**Calculated median optical transition energy, refractive index at 193 nm, refractive index at 589 nm and extinction coefficient at 589 nm of crystals that contain sulfur**

We calculated the median optical transition energy, refractive index at 193 nm, refractive index at 589 nm and extinction coefficient at 589 nm of 6 crystals that contain sulfur with r2SCAN (shifted to the HSE03 gap). The calculations used VASP. The table gives the results.

| crystal | median optical transition energy (eV) | refractive index at 193 nm | refractive index at 589 nm | extinction coefficient at 589 nm |
|---|---|---|---|---|
| Ga2S3 (Cc) | 6.971 | 2.744 | 2.487 | 0.0 |
| Ga3InS6 (P1) | 6.787 | 2.629 | 2.511 | 0.0 |
| GaInS3 (Cc) | 6.689 | 2.520 | 2.499 | 0.0 |
| GaIn3S6 (P1) | 6.554 | 2.437 | 2.527 | 0.0 |
| In2S3 (Cc) | 6.360 | 2.357 | 2.521 | 0.0 |
| CaAg2S2 (P-3m1) | 6.162 | 2.195 | 2.682 | 0.2 |

Sorted by median optical transition energy, the crystals stand in exactly the same order as sorted by refractive index at 193 nm. The median optical transition energy ranges from 6.162 eV for CaAg2S2 to 6.971 eV for Ga2S3.